Calculated minimum direct gaps of crystals of three elements

The table below lists the minimum direct gaps of 9 crystals of three elements, as calculated with r2SCAN+D4 in VASP. All structures used here were previously relaxed with r2SCAN. The mean atomic mass in the table is not a result of the calculations but follows directly from the chemical formula.

| crystal | structure | mean atomic mass (u) | minimum direct gap (eV) |
|---|---|---|---|
| NaBF4 | Cmcm | 18 | 9.48 |
| SiCO4 | P2_1 | 17 | 7.36 |
| SrSO3 | P2_1/m | 34 | 4.99 |
| Rb6Br5Cl | C2/m | 79 | 4.94 |
| MgZn4S5 | I-4 | 45 | 2.97 |
| SrCu2O2 | I4_1/amd | 49 | 2.14 |
| NaMgSb | P4/nmm | 56 | 1.63 |
| Ga3AlAs4 | Amm2 | 67 | 1.16 |
| CsAuI3 | I4/mmm | 142 | 0.83 |

The largest minimum direct gap in the table belongs to NaBF4 (9.48 eV), the smallest to CsAuI3 (0.83 eV). The minimum direct gap and the mean atomic mass tend to move in opposite directions: where the minimum direct gap is larger, the mean atomic mass is mostly lower. Rb6Br5Cl and SrCu2O2 illustrate that the relation is not strict: Rb6Br5Cl has the larger minimum direct gap of the two (4.94 eV against 2.14 eV), yet the higher mean atomic mass (79 u against 49 u).